# Calculated Debye temperature, shear modulus and elastic constant C12 of crystals that contain selenium

For this exercise, 14 crystals that contain selenium were calculated with PBEsol in the unnamed plane-wave code, and the table gives their Debye temperature, shear modulus and elastic constant C12. The mean atomic mass is not a result of the calculations. It follows directly from the chemical formula.

\begin{tabular}{lrrrrr}
\hline
crystal & structure & elastic Debye temperature (K) & shear modulus (GPa) & C12 (GPa) & mean atomic mass (u) \\
\hline
MgCd3Te2Se2 & P3m1 & 169.9 & 13.15 & 36.7 & 96.83 \\
CdSnSeS & R3m & 235.3 & 24.77 & 51.2 & 85.54 \\
MgCdHgSe3 & P3m1 & 177.7 & 14.74 & 41.2 & 95.70 \\
Hg3TeSeS & P3m1 & 145.1 & 14.08 & 42.1 & 140.07 \\
Zn6TeSeS4 & P3m1 & 306.4 & 30.87 & 51.0 & 60.59 \\
Zn5CdTe3Se3 & P3m1 & 215.7 & 20.65 & 40.9 & 88.25 \\
LiScCo4Se8 & F-43m & 265.6 & 25.75 & 70.4 & 65.67 \\
ZnCdSe2 & P3m1 & 215.7 & 19.77 & 44.0 & 83.93 \\
SrMnSeO6 & P312 & 493.6 & 55.80 & 109.0 & 35.28 \\
La2Se3 & P-3m1 & 181.0 & 16.28 & 54.8 & 102.95 \\
MgCdSeS & P3m1 & 225.6 & 15.84 & 45.4 & 61.94 \\
Sc5As4Se & I4/m & 421.7 & 60.58 & 47.9 & 60.34 \\
MgTiSe3 & R-3 & 286.1 & 27.17 & 43.8 & 61.82 \\
Li2HgSiSe4 & I-42m & 197.2 & 14.11 & 37.6 & 69.80 \\
\hline
\end{tabular}

The highest elastic constant C12 in the table is that of SrMnSeO6, at 109.0 GPa. At the other end stands MgCd3Te2Se2, with 36.7 GPa. On the whole, a higher elastic constant C12 goes with a higher shear modulus in this table. A case that runs against it is La2Se3, whose elastic constant C12 of 54.8 GPa exceeds the 43.8 GPa of MgTiSe3, while its shear modulus of 16.28 GPa is lower than the value for MgTiSe3, 27.17 GPa.